**Computed surface energy and mean nearest-neighbour distance for a set of films with (11-20) faces**

The table below lists the surface energy and mean nearest-neighbour distance of 11 films with (11-20) faces. All values were calculated with SevenNet-0 in SevenNet.

```
crystal,crystal structure,film,surface energy (J/m²),mean nearest-neighbour distance (Å)
CrN(11-20),WC type,9.4 Å,1.36,1.94
Nb2Al(11-20),P6_3/mmc,7.0 Å,2.09,2.71
MgZnTe2(11-20),R3m,8.8 Å,0.25,2.68
GaBN2(11-20),P3m1,5.7 Å,-0.12,1.56
IrRu(11-20),WC type,8.1 Å,2.86,2.50
ZnCdO2(11-20),R3m,5.0 Å,0.65,1.97
Cd2TeSe(11-20),P3m1,9.1 Å,0.15,2.69
GaP(11-20),wurtzite,7.7 Å,0.64,2.34
AlInAsP(11-20),R3m,4.1 Å,0.47,2.41
Al2CS(11-20),R3m,6.9 Å,0.92,1.99
Mg2ZnO3(11-20),P-3m1,6.0 Å,1.85,2.01
```

The surface energy ranges from -0.12 J/m² for GaBN2(11-20) to 2.86 J/m² for IrRu(11-20). In this table, the mean nearest-neighbour distance and the surface energy show no clear relation to each other. The mean nearest-neighbour distance of Nb2Al(11-20) (2.71 Å) is close to that of MgZnTe2(11-20) (2.68 Å), but the surface energy is clearly different, at 2.09 J/m² against 0.25 J/m².